# Crystals that contain scandium: mean nearest-neighbour distance and Debye temperature

The table below holds 13 crystals that contain scandium. Its columns give the mean nearest-neighbour distance and Debye temperature. The values come from calculations with PET-OMat-S in UPET.

```
crystal	structure	mean nearest-neighbour distance (Å)	elastic Debye temperature (K)
ScAgTeS	P1	2.572	147
MgScAg2	Heusler	2.927	243
Sc2Zr4GaTe2	Amm2	2.859	324
Sc6TlSnB2	Fm-3m	2.529	423
ScNi2	cubic Laves	2.578	437
Sc3GaN4	P-43m	2.054	502
ScAl3	Cu3Au type	2.903	569
Sc3AlIn2N6	C2/m	2.190	665
Sc2AlGa3N6	P2/m	2.131	676
Sc3InN4	P4/mmm	2.244	698
ScVB2O6	R-3	1.532	725
Sc4CN3	Pm-3m	2.279	761
Sc2AlGaN4	P-1	2.118	783
```

Of all crystals in the table, MgScAg2 has the largest mean nearest-neighbour distance, at 2.927 Å. The smallest mean nearest-neighbour distance belongs to ScVB2O6, at 1.532 Å. A larger mean nearest-neighbour distance usually means a lower Debye temperature in this table. The link is a tendency, not an exact one.

Sc4CN3 and Sc3GaN4 do not fit the tendency. Sc4CN3 has a larger mean nearest-neighbour distance (2.279 Å, against 2.054 Å for Sc3GaN4). Its Debye temperature is higher all the same (761 K, against 502 K). MgScAg2 and ScAl3 are a useful pair. They share nearly the same mean nearest-neighbour distance (2.927 Å and 2.903 Å). Yet their Debye temperature is clearly different (243 K and 569 K).